## Maximum zone-centre phonon frequencies without LO shift in a set of crystals of 5 elements

The following table contains calculated values: the maximum zone-centre phonon frequencies without LO shift of 13 crystals of 5 elements, obtained with SevenNet-l3i5 in SevenNet. The column with the mean atomic mass requires no calculation, since it is determined by the formula alone.

```
crystal         structure  mean atomic mass (u)  max. phonon at Γ, no LO shift (cm⁻¹)
MnAl5Co2NiPt           Pm                  56.1                                 371.8
MgHgGeSnO6             R3                  51.2                                 611.9
BaCa3Nb2Al2O12       I4mm                  34.5                                 929.2
NbAlSiGeO8          I-4m2                  29.0                                 960.0
SiGeSnPbO8           Imm2                  46.2                                 746.2
AlGaIn3P3N2            Cm                  56.2                                 559.0
BaCaRuBO6           F-43m                  38.5                                 649.1
AlInHgSe2O2            C2                  76.0                                 734.9
NaBe2BO3F2            R32                  15.3                                1281.7
BaSrYTaO6           F-43m                  59.1                                 815.6
BaZrSnPbO6           Pmm2                  65.0                                 725.0
CaTi2PbSeO5          Amm2                  50.2                                 774.7
KBe2BH2O3             R32                  13.1                                2060.4
```

The maximum zone-centre phonon frequency without LO shift is highest for KBe2BH2O3, at 2060.4 cm⁻¹, and lowest for MnAl5Co2NiPt, at 371.8 cm⁻¹. The mean atomic mass and the maximum zone-centre phonon frequency without LO shift tend to move in opposite directions: where the mean atomic mass is higher, the maximum zone-centre phonon frequency without LO shift is usually lower. BaSrYTaO6 and BaCaRuBO6 form an exception: with mean atomic mass values of 59.1 u and 38.5 u, the maximum zone-centre phonon frequency without LO shift of BaSrYTaO6 (815.6 cm⁻¹) is higher than that of BaCaRuBO6 (649.1 cm⁻¹). Comparing AlInHgSe2O2 with MnAl5Co2NiPt yields one more exception: the mean atomic mass is higher for AlInHgSe2O2 (76.0 u) than for MnAl5Co2NiPt (56.1 u), but the maximum zone-centre phonon frequency without LO shift of AlInHgSe2O2 (734.9 cm⁻¹) is higher than that of MnAl5Co2NiPt (371.8 cm⁻¹).